Point defects in crystals that contain magnesium, gap between filled and empty levels, distance to the site's neighbours and change in volume per atom

This table holds the calculated gap between filled and empty levels, distance to the site's neighbours and change in volume per atom of 10 point defects in crystals that contain magnesium. The calculations were done in VASP at the r2SCAN level.

| crystal | crystal structure | defect | gap between filled and empty levels (eV) | mean distance to neighbours (Å) | change in volume (%) |
|---|---|---|---|---|---|
| MgSe | wurtzite | Ca-doped, cell of 36 atoms | 3.33 | 2.7942 | 1.705 |
| Mg4AsBr3Cl2 | P-62m | S-doped, cell of 30 atoms | 1.14 | 2.3940 | 0.499 |
| Na2MgSe2 | Ibam | As-doped, cell of 30 atoms | 0.63 | 2.9672 | 0.387 |
| CsMgF3 | cubic perovskite | 25% In | 0.37 | 2.3271 | 7.694 |
| Mg5ZnO6 | C2/m | 20% Cu | 0.31 | 2.1335 | 0.633 |
| CaMg3H8 | Immm | Au-doped, cell of 24 atoms | 0.00 | 1.9138 | 2.244 |
| Mg3ZnO4 | Cm | 6.25% F | 0.00 | 2.1924 | 2.120 |
| MgZn4O5 | I-4m2 | 25% Al | 0.00 | 1.8287 | 0.301 |
| Mg3Zn4O7 | Cm | 14.3% N | 0.00 | 1.9994 | 0.740 |
| MgGeP2 | I-42d | 25% Ag | 0.00 | 2.4901 | -1.125 |

Crystals with a larger gap between filled and empty levels mostly have a larger distance to the site's neighbours as well. Mg5ZnO6 with 20% Cu and MgGeP2 with 25% Ag go against this tendency. With a gap between filled and empty levels of 0.31 eV, Mg5ZnO6 with 20% Cu is above MgGeP2 with 25% Ag (0.00 eV), while the distance to the site's neighbours of Mg5ZnO6 with 20% Cu, 2.1335 Å, is smaller than that of MgGeP2 with 25% Ag, 2.4901 Å.